Results for crystals of space group P2/m: mean nearest-neighbour distance and Young's modulus

Values of mean nearest-neighbour distance and Young's modulus were calculated for 16 crystals of space group P2/m using PET-OMat-S+D3(BJ) in UPET 0.3.1 and are tabulated here. Whether each of these crystals can actually be made is not shown by such calculations, and some exist only on paper.

```
crystal     mean nearest-neighbour distance (Å)  Young's modulus (GPa)
Sc7InN8                                   2.231                 350.96
Sc2AlIn3N6                                2.203                 275.86
YScAlInN4                                 2.195                 273.81
FeSeS                                     2.266                 268.08
NaLaMg4P4                                 2.631                  94.34
PtSnS4                                    2.425                  77.17
ZrHf2TiS8                                 2.493                  72.74
ZrHfSe4                                   2.672                  70.07
HfPtS4                                    2.441                  64.43
HfSnSe2S2                                 2.604                  55.24
BiSbSe2S                                  2.819                  47.86
ZrPtSe4                                   2.581                  47.75
Sb4Se3S3                                  2.743                  45.48
CaCdBr4                                   2.828                  22.04
ScAgBr4                                   2.681                  20.55
K8SnPbI12                                 3.345                  17.04
```

Of the crystals in the table, Sc7InN8 has the highest Young's modulus, at 350.96 GPa, and K8SnPbI12 has the lowest Young's modulus, at 17.04 GPa. The mean nearest-neighbour distance mostly decreases as the Young's modulus increases, with some exceptions. One exception is NaLaMg4P4 compared with HfPtS4. Its Young's modulus of 94.34 GPa exceeds the 64.43 GPa of HfPtS4, while its mean nearest-neighbour distance of 2.631 Å is larger than the 2.441 Å of HfPtS4. Crystals that contain indium, 3 in total, average 300.21 GPa in Young's modulus, compared with 69.45 GPa for the remaining ones.